Calculated outward shift of the neighbours, defect formation energy and maximum shift of a host atom of point defects in crystals that contain lead

The table below holds the outward shift of the neighbours, defect formation energy and maximum shift of a host atom of 9 point defects in crystals that contain lead, obtained from PET-OMat-S calculations performed in UPET 0.3.1.

```
crystal,crystal structure,defect,mean outward shift of neighbours (Å),defect formation energy (eV),max. shift of a host atom (Å)
Pb4Te2SeS,Pmm2,"S-on-Se antisite, cell of 32 atoms",-0.051,0.11,0.1
Lu2Pd2Pb,P4/mbm,"Pd vacancy, cell of 29 atoms",-0.023,1.72,0.1
SnPb4TeSe4,R3m,"Sn-on-Se antisite (site 4 of 4), cell of 30 atoms",-0.002,2.11,0.1
PbS,rock salt,"Pb-on-S antisite, cell of 54 atoms",0.121,4.22,0.1
SnPbTeS,R3m,"S vacancy, cell of 27 atoms",-0.025,1.84,0.1
PbSb2O6,P-31m,"Pb-on-Sb antisite, cell of 27 atoms",0.165,3.47,0.2
Pb7Se2S5,C2/m,"Se vacancy, cell of 27 atoms",-0.069,2.21,0.3
ZrHf2MoPb2,Immm,"Zr vacancy, cell of 35 atoms",-0.083,2.07,0.3
Pb3SeS2,C2/m,"Se-on-Pb antisite (next to 5 S and 1 Se), cell of 36 atoms",0.073,2.53,0.3
```

With 4.22 eV, the Pb-on-S antisite in PbS shows the highest defect formation energy. The S-on-Se antisite in Pb4Te2SeS shows the lowest, with 0.11 eV. A higher defect formation energy mostly goes with a larger outward shift of the neighbours. The Se vacancy in Pb7Se2S5 departs from this trend: its defect formation energy of 2.21 eV exceeds the 1.72 eV of the Pd vacancy in Lu2Pd2Pb, yet its outward shift of the neighbours of −0.069 Å is smaller than the −0.023 Å of the Pd vacancy in Lu2Pd2Pb. For the 3 crystals that contain tellurium, the defect formation energy averages 1.35 eV, compared with 2.70 eV for the rest.